### Ionisation energy, surface energy and band gap of films with (100) faces

The table below lists the ionisation energy, surface energy and band gap of 16 films with (100) faces, all calculated with PBEsol in the unnamed code.

```
crystal          crystal structure    film  ionisation energy (eV)  surface energy (J/m²)  band gap (eV)
HfO2(100)                   Pca2_1   5.2 Å                    7.39                  1.382          4.058
ZrO2(100)                   Pca2_1   5.3 Å                    7.36                  1.280          3.758
CaLi2SiO4(100)               I-42m   5.0 Å                    6.62                  0.996          3.567
SrHfO3(100)                   Pnma   5.8 Å                    4.97                  1.198          3.235
MgH2(100)                   rutile  11.2 Å                    5.97                  0.652          3.056
TiO2(100)                   P2_1/c   9.4 Å                    7.60                  1.206          2.336
Cd3SeS2(100)                  Imm2   4.2 Å                    5.88                  0.333          2.021
Zn4CdTe4Se(100)               Imm2   8.6 Å                    5.32                  0.328          1.716
Zn5TeSe4(100)                I-4m2   8.1 Å                    5.35                  0.375          1.595
MgGeN2(100)                 Pna2_1  13.8 Å                    4.90                  1.758          1.441
Mg2SbN3(100)                Cmc2_1   5.1 Å                    4.72                  1.350          1.298
Ag2SiSe3(100)               Cmc2_1  18.0 Å                    5.29                  0.114          0.920
In2CuAgS4(100)                 I-4  14.0 Å                    5.12                  0.807          0.830
AlGa4Bi5(100)                 Imm2   4.5 Å                    4.45                  0.363          0.671
Al2GaInN4(100)                 I-4   9.1 Å                    4.79                  2.621          0.453
Cu2GeS3(100)                  Imm2   9.4 Å                    5.18                  0.422          0.262
```

The ionisation energy is highest for TiO2(100), at 7.60 eV, and lowest for AlGa4Bi5(100), at 4.45 eV. The ionisation energy and the band gap tend to rise together: where the ionisation energy is higher, the band gap is usually larger too.

A case that runs against it is Zn5TeSe4(100), whose ionisation energy of 5.35 eV exceeds the 4.97 eV of SrHfO3(100), while its band gap of 1.595 eV is smaller than the value for SrHfO3(100), 3.235 eV. Averaging the ionisation energy over the 5 crystals that contain oxygen gives 6.79 eV, compared with 5.18 eV for the rest. Although the ionisation energy of SrHfO3(100) (4.97 eV) is close to that of MgGeN2(100) (4.90 eV), the two crystals differ clearly in band gap, with 3.235 eV and 1.441 eV.